For 6 crystals of two elements, minimum direct gap, mean nearest-neighbour distance and Young's modulus were computed at the r2SCAN+rVV10 level using the unnamed plane-wave code and are summarized in the table.

```
crystal	minimum direct gap (eV)	mean nearest-neighbour distance (Å)	Young's modulus (GPa)
Al2O3 (R-3)	6.921	1.8432	350
WO2 (P6_3/mmc)	1.767	2.0334	173
WS2 (P6_3/mmc)	1.898	2.4066	105
HgSe (P3_221)	1.089	2.5240	36
WSe2 (P6_3/mmc)	1.613	2.5304	91
WTe2 (P6_3/mmc)	1.075	2.7226	77
```

A larger minimum direct gap is mostly accompanied by a higher Young's modulus. For WS2 and WO2 the trend does not hold: WS2 has the larger minimum direct gap (1.898 eV, 1.767 eV for WO2), and its Young's modulus of 105 GPa is lower than the 173 GPa of WO2.